## Tabulated maximum lasting d-shell moment, Sommerfeld coefficient and quasiparticle mass enhancement of crystals of space group P4/mmm that contain molybdenum

Calculations with PBEsol+DMFT in w2dynamics provided the maximum lasting d-shell moment, Sommerfeld coefficient and quasiparticle mass enhancement of 8 crystals of space group P4/mmm that contain molybdenum, which are listed in the table below. The structures were taken from an earlier relaxation with r2SCAN. The calculations assume a paramagnet at 600 K. The mean atomic mass follows from the chemical formula, so it does not depend on the calculations.

| crystal | max. lasting moment of a d shell (μB) | Sommerfeld coefficient γ (mJ/(K²·mol of atoms)) | mass enhancement | mean atomic mass (u) |
|---|---|---|---|---|
| Ta3WMo2 | 0.05 | 1.6 | 1.0 | 153 |
| Rh2WMo | 0.05 | 1.2 | 1.1 | 121 |
| NbAl3Mo4 | 0.11 | 1.5 | 1.1 | 70 |
| Ru2WMo | 0.14 | 2.9 | 1.1 | 120 |
| NbCu6Mo | 0.24 | 1.2 | 1.2 | 71 |
| HfNbMo2N4 | 0.28 | 1.7 | 1.2 | 65 |
| NbAl6Mo | 0.47 | 1.5 | 1.4 | 44 |
| NbCo6Mo | 0.55 | 7.1 | 1.7 | 68 |

Of all entries, NbCo6Mo shows the largest quasiparticle mass enhancement and Ta3WMo2 the smallest, with values of 1.7 and 1.0. Crystals with a larger maximum lasting d-shell moment tend to have a larger quasiparticle mass enhancement as well.